## Notes on change in volume per atom and density of states near the Fermi level of point defects in crystals that contain oxygen

I ran PBEsol calculations in the unnamed code for 14 point defects in crystals that contain oxygen and collected their change in volume per atom and density of states near the Fermi level in the table below.

```
crystal      crystal structure                      defect  change in volume (%)  DOS within 0.4 eV of the Fermi level (states/eV per atom)
SrCu2O3                   Cmmm  Ag-doped, cell of 36 atoms                 1.301                                                        0.3
CoPtO2                    R-3m  Li-doped, cell of 28 atoms                −0.723                                                        0.6
CdO                  rock salt                    6.25% As                 4.321                                                        0.2
FeHO2                   Pmn2_1  Zn-doped, cell of 32 atoms                 2.563                                                        0.5
Sr2RuO4                 I4/mmm                       5% Cl                 4.022                                                        0.4
ZnCdO2                    R-3m                    7.14% Cl                 5.691                                                        0.0
BaSrTa2O6               P4/mmm  Cl-doped, cell of 40 atoms                 2.690                                                        0.3
Mg2VO4                  spinel  Cu-doped, cell of 28 atoms                −0.097                                                        0.3
Ba3SrCo4O12                 Pm                    12.5% Fe                 0.179                                                        0.4
RuO2                    rutile                      25% Zr                 6.166                                                        0.6
Ti4O5                     I4/m  Ag-doped, cell of 36 atoms                 2.292                                                        0.4
IrO2                  P4_2/mnm  Zr-doped, cell of 24 atoms                 2.835                                                        0.4
Sr3NbAl2O9               P-3m1                    11.1% La                −0.075                                                        0.3
TiWO4                       Cm                    16.7% Nb                 1.493                                                        0.3
```

I see no clear relation between change in volume per atom and density of states near the Fermi level in this table. I get the largest change in volume per atom for RuO2 with 25% Zr, at 6.166 %, and the smallest change in volume per atom for Li-doped CoPtO2, at −0.723 %.